The table lists the volume per atom, Fermi velocity and density of 10 elemental crystals, calculated with MS2 in GPAW.

| crystal | structure | volume per atom (Å³) | mean Fermi velocity (×10⁵ m/s) | density (g/cm³) |
|---|---|---|---|---|
| Cu | hcp | 11.3 | 9.980 | 9.3 |
| Ru | fcc | 13.4 | 6.986 | 12.5 |
| Rh | fcc | 13.7 | 6.407 | 12.5 |
| Zn | hcp | 14.1 | 14.933 | 7.7 |
| Mo | fcc | 15.7 | 5.448 | 10.2 |
| Ti | fcc | 17.2 | 3.484 | 4.6 |
| Li | fcc | 19.9 | 8.197 | 0.6 |
| Hf | hcp | 21.7 | 3.907 | 13.7 |
| Te | Pm-3m | 30.8 | 15.761 | 6.9 |
| Bi | Pm-3m | 33.3 | 17.577 | 10.4 |

In the table, the highest Fermi velocity belongs to Bi (17.577 ×10⁵ m/s) and the lowest Fermi velocity to Ti (3.484 ×10⁵ m/s). Across these crystals, the Fermi velocity gives no clear indication of the volume per atom.